This table covers 11 point defects in crystals that contain nitrogen. Their maximum atomic spin moment and maximum gap near the Fermi level were calculated with PBE using GPAW. Relaxed structures served as input, obtained beforehand with PBEsol.

| crystal | crystal structure | defect | max. spin moment of an atom (μB) | max. gap near the Fermi level (eV) |
|---|---|---|---|---|
| GaInN2 | P3m1 | In vacancy (site 1 of 2), +2.4% biaxial strain in the (0001) plane, cell of 31 atoms | 0.245 | 0.22 |
| Ge3Sn3N8 | R3 | C-doped, cell of 28 atoms | 0.236 | 0.64 |
| Ge2SiN4 | Cc | N vacancy (site 3 of 4), cell of 27 atoms | 0.147 | 0.75 |
| Al2GaInN4 | Pm | In vacancy, cell of 31 atoms | 0.234 | 1.29 |
| Si2GeN4 | Cc | Bi-doped, cell of 28 atoms | 0.131 | 1.43 |
| AlGa5N6 | Cm | Ga vacancy (site 4 of 5), cell of 35 atoms | 0.238 | 1.69 |
| SiGe5N8 | Pm | Ge vacancy (site 4 of 5), cell of 27 atoms | 0.379 | 1.76 |
| Si3Ge3N8 | Pm | C-doped, cell of 28 atoms | 0.226 | 2.17 |
| ScAl2GaN4 | Pm | H interstitial, +3% biaxial strain in the (010) plane, cell of 33 atoms | 0.282 | 2.31 |
| BN | – | C-doped, sheet, cell of 32 atoms | 0.184 | 3.45 |
| Si5GeN8 | Pm | Si vacancy (site 5 of 5), cell of 27 atoms | 0.346 | 3.69 |

In this set, the maximum gap near the Fermi level does not follow the maximum atomic spin moment in any recognizable way. Of the crystals listed, the Si vacancy in Si5GeN8 has the largest maximum gap near the Fermi level, 3.69 eV, and the In vacancy in GaInN2 the smallest, 0.22 eV.